The table lists the mean nearest-neighbour distance and minimum direct gap of 8 films that contain zirconium. All values were calculated with PBE in CP2K.

| crystal | crystal structure | film | mean nearest-neighbour distance (Å) | minimum direct gap (eV) |
|---|---|---|---|---|
| ZrTiO4(001) | P2/c | 10.2 Å | 1.933 | 2.324 |
| Zr3Se2O4(100) | – | 7 Å, Se at the surface | 2.183 | 0.217 |
| ZrSe2(100) | Pca2_1 | 13.3 Å | 2.611 | 1.039 |
| ZrHfO4(100) | Cmmm | 6.8 Å | 1.989 | 4.034 |
| ZrO2(100) | – | 7 Å, O at the surface | 2.030 | 3.658 |
| ZrSiO4(001) | I4_1/a | 8.0 Å | 1.746 | 4.074 |
| Zr3S2O4(100) | – | 8 Å, S at the surface | 2.125 | 1.899 |
| ZrGeO4(001) | I4_1/a | 10.5 Å | 1.856 | 3.596 |

The mean nearest-neighbour distance ranges from 1.746 Å for ZrSiO4(001) to 2.611 Å for ZrSe2(100). When the crystals are compared, a larger mean nearest-neighbour distance is usually matched by a smaller minimum direct gap. Against this tendency, the minimum direct gap of ZrHfO4(100) (4.034 eV) is larger than that of ZrGeO4(001) (3.596 eV), although ZrHfO4(100) has a larger mean nearest-neighbour distance (1.989 Å against 1.856 Å).